Computed band gap and mean nearest-neighbour distance for a set of crystals that contain selenium

The table lists the band gap and mean nearest-neighbour distance of 17 crystals that contain selenium, calculated with WC in GPAW 26.7.0. The mean atomic mass is fixed by the formula and does not depend on the calculations.

| crystal | structure | mean atomic mass (u) | band gap (eV) | mean nearest-neighbour distance (Å) |
|---|---|---|---|---|
| K3NaSe2O6 | P-3 | 32.9 | 4.3 | 2.0345 |
| Mg2ZnCdSeS3 | Amm2 | 50.2 | 1.5 | 2.4273 |
| Zn2SeS | Pmc2_1 | 60.4 | 1.6 | 2.3495 |
| Al3AgAs2Se2 | P-4m2 | 62.1 | 1.0 | 2.4624 |
| ZnCdSeS | P3m1 | 72.2 | 1.1 | 2.4004 |
| Zn4TeSe2S | Pm | 72.4 | 0.7 | 2.3999 |
| GaAgSe2 | I-42d | 83.9 | 0.2 | 2.4784 |
| Cd2SeS | P-4m2 | 84.0 | 0.7 | 2.5545 |
| Zn2TeSe | Pmc2_1 | 84.3 | 1.0 | 2.4887 |
| BaTiSe3 | P3m1 | 84.4 | 0.5 | 2.6982 |
| FeTeSe | Pmn2_1 | 87.5 | 0.2 | 2.4028 |
| Li2HfPbSe4 | Pmm2 | 89.4 | 0.4 | 2.7032 |
| Zn3Hg3Se2S4 | P3m1 | 90.3 | 0.2 | 2.4244 |
| PdSe | NiAs type | 92.7 | 0.0 | 2.6258 |
| InAgSe2 | P-4m2 | 95.2 | 0.0 | 2.6029 |
| WSe3 | ReO3 type | 105.2 | 0.0 | 2.4489 |
| Hg2TeSe | P3m1 | 151.9 | 0.0 | 2.7071 |

The table shows a broad positive relation between mean atomic mass and mean nearest-neighbour distance: a higher mean atomic mass usually accompanies a larger mean nearest-neighbour distance. A deviation: WSe3 has mean atomic mass 105.2 u and mean nearest-neighbour distance 2.4489 Å, while BaTiSe3 has mean atomic mass 84.4 u and mean nearest-neighbour distance 2.6982 Å. Although the mean atomic mass of WSe3 is higher, its mean nearest-neighbour distance is smaller. Of the crystals listed, Hg2TeSe has the largest mean nearest-neighbour distance (2.7071 Å) and K3NaSe2O6 the smallest (2.0345 Å).